The table lists the shear modulus, elastic constant C11, density of states near the Fermi level and Debye temperature of 8 crystals that contain gallium, calculated with PBEsol in VASP.

\begin{tabular}{lrrrr}
\hline
crystal & shear modulus (GPa) & C11 (GPa) & DOS within 0.2 eV of the Fermi level (states/eV per atom) & elastic Debye temperature (K) \\
\hline
GaPt7 (Fm-3m) & 72.28 & 345.5 & 1.13 & 259.56 \\
AlGa2Co2 (P-3m1) & 76.43 & 255.7 & 0.80 & 459.43 \\
MgZrGaRu (F-43m) & 41.33 & 156.7 & 0.61 & 315.58 \\
GaW3C (Pm-3m) & 114.45 & 559.6 & 0.53 & 381.70 \\
Li2GaIr (F-43m) & 43.91 & 132.5 & 0.29 & 316.39 \\
Ga4As3N (P-43m) & 43.82 & 126.0 & 0.13 & 347.05 \\
GaInBi2 (P-4m2) & 16.00 & 62.1 & 0.12 & 152.29 \\
GaInSb2 (R3m) & 23.49 & 79.5 & 0.03 & 214.51 \\
\hline
\end{tabular}

In most pairs of crystals, the one with the higher elastic constant C11 also has the higher density of states near the Fermi level. Compare GaW3C with AlGa2Co2: GaW3C has the higher elastic constant C11 (559.6 GPa versus 255.7 GPa) but the lower density of states near the Fermi level (0.53 states/eV per atom versus 0.80 states/eV per atom).